8 crystals that contain oxygen, each with its net spin moment per atom, degree of spin polarisation near the Fermi level and Fermi velocity. The numbers come from my PBE calculations in GPAW. The geometries come from an earlier PBEsol relaxation.

```
crystal,structure,net moment per atom (μB),degree of spin polarisation (%),mean Fermi velocity (×10⁵ m/s)
LiNiO2,R-3m,0.2,100.0,1.638
CdFeO2,P4/mmm,1.0,98.1,1.508
Fe2SO,R-3m,1.6,40.1,2.269
MgCoO2,R-3m,0.8,100.0,1.293
SrFeO2,P4/mmm,0.7,61.3,3.529
Fe2TeO,R-3m,1.5,48.5,2.795
TiHClO,Pmm2,0.3,3.6,2.362
CoNiO2,R-3m,0.2,99.9,1.476
```

A higher degree of spin polarisation near the Fermi level tends to go with a lower Fermi velocity, though not in every case. Compare SrFeO2 and Fe2SO. The degree of spin polarisation near the Fermi level of SrFeO2 is higher (61.3 % against 40.1 %), but its Fermi velocity, 3.529 ×10⁵ m/s, is higher than that of Fe2SO, 2.269 ×10⁵ m/s.